# Density, maximum zone-centre phonon frequency without LO shift and volume per atom calculated for crystals that contain silver

For 6 crystals that contain silver we calculated the density, maximum zone-centre phonon frequency without LO shift and volume per atom with PET-MAD-S 1.6, using UPET. The results are collected in the table below. Mean atomic masses were computed from the chemical formulae and do not depend on the calculations.

```
crystal             density (g/cm³)  max. phonon at Γ, no LO shift (cm⁻¹)  mean atomic mass (u)  volume per atom (Å³)
ScAgC2 (P4/nmm)                5.71                                  1504                    44                 12.86
BaGaAgF6 (P312)                4.66                                   530                    48                 16.99
Ag2AuAsCl6 (Fm-3m)             4.64                                   313                    70                 25.07
TiCuAgRu (I-4m2)               9.24                                   236                    80                 14.40
Ag4AsBr (R-3m)                 7.24                                   209                    98                 22.41
AgAuPdSn2 (P3m1)              10.37                                   164                   130                 20.78
```

Without exception, the crystal ranked highest by mean atomic mass is ranked lowest by maximum zone-centre phonon frequency without LO shift, and the order is inverted throughout.